# Calculated maximum zone-centre phonon frequency without LO shift, minimum optical phonon frequency and volume per atom for crystals that contain molybdenum

For this report, 10 crystals that contain molybdenum were studied. Their maximum zone-centre phonon frequency without LO shift, minimum optical phonon frequency and volume per atom, as calculated with PBE in VASP, are shown in the table.

```
crystal   structure  max. phonon at Γ, no LO shift (cm⁻¹)  min. optical phonon at Γ (cm⁻¹)  volume per atom (Å³)
HfMoH2O6        R-3                                  1269                         -1486.24                  9.17
Li6MoO6         R-3                                   742                           161.55                  9.94
W3MoO12         R-3                                   995                          -326.76                 14.05
SrHfMoO6      F-43m                                   895                           -75.55                 14.16
Al2RhMo      P4/mmm                                   380                            70.60                 14.43
GaMo2      P6_3/mmc                                   272                           -77.09                 15.44
TaMo           Cmmm                                   214                           166.84                 16.90
Nb3Mo         Fm-3m                                   234                           185.12                 17.37
BaMo2As2     I4/mmm                                   281                            78.97                 22.43
Rb2MoCl6      Fm-3m                                   318                            29.44                 29.83
```

The volume per atom ranges from 9.17 Å³ for HfMoH2O6 up to 29.83 Å³ for Rb2MoCl6. The maximum zone-centre phonon frequency without LO shift and the volume per atom tend to move in opposite directions, so a higher maximum zone-centre phonon frequency without LO shift usually comes with a smaller volume per atom.

Rb2MoCl6 and TaMo go against this tendency. Rb2MoCl6 has the higher maximum zone-centre phonon frequency without LO shift of the two (318 cm⁻¹ against 214 cm⁻¹), but its volume per atom (29.83 Å³) is larger than that of TaMo (16.90 Å³). The 4 crystals that contain oxygen have a mean volume per atom of 11.83 Å³, while the others have a mean volume per atom of 19.40 Å³. A negative entry in the phonon table should be read as an imaginary frequency. Its presence tells us that this form of the structure is not stable.